For 16 crystals of space group Immm, the table gives densities of states near the Fermi level. The values come from PBE calculations that I run in GPAW. The structures come from an earlier relaxation with PBEsol, not with the method used here. The column with the mean atomic mass needs no calculation beyond the formula.

```
crystal,DOS within 0.2 eV of the Fermi level (states/eV per atom),mean atomic mass (u)
Ni2Pd,1.573,74.6
NiRu3,1.122,90.5
Co2Pd,1.103,74.8
Pt2Mo,0.606,162.0
Sb2Se3,0.586,96.1
WMo3,0.577,117.9
GaIn2As2P,0.532,80.0
TiNbSi2,0.484,49.2
CoW2B2,0.478,89.6
TiTaSi2,0.477,71.2
Hf2TiNb2N5,0.438,66.1
Zn3FeC4,0.296,37.5
Hg2SnS3,0.262,102.7
Co2NiSi6,0.234,38.3
Hf2TaC3,0.224,95.7
ZrHf2C3,0.142,80.7
```

In this table, the density of states near the Fermi level does not follow the mean atomic mass in any clear way. Compare NiRu3 and CoW2B2. Their mean atomic mass is nearly equal, 90.5 u against 89.6 u, yet the density of states near the Fermi level is 1.122 states/eV per atom for the one and 0.478 states/eV per atom for the other.

Of all the crystals here, Ni2Pd comes out with the highest density of states near the Fermi level (1.573 states/eV per atom), while ZrHf2C3 has the lowest (0.142 states/eV per atom). The mean density of states near the Fermi level is 0.976 states/eV per atom among the crystals that contain nickel (there are 3) and 0.477 states/eV per atom among the others.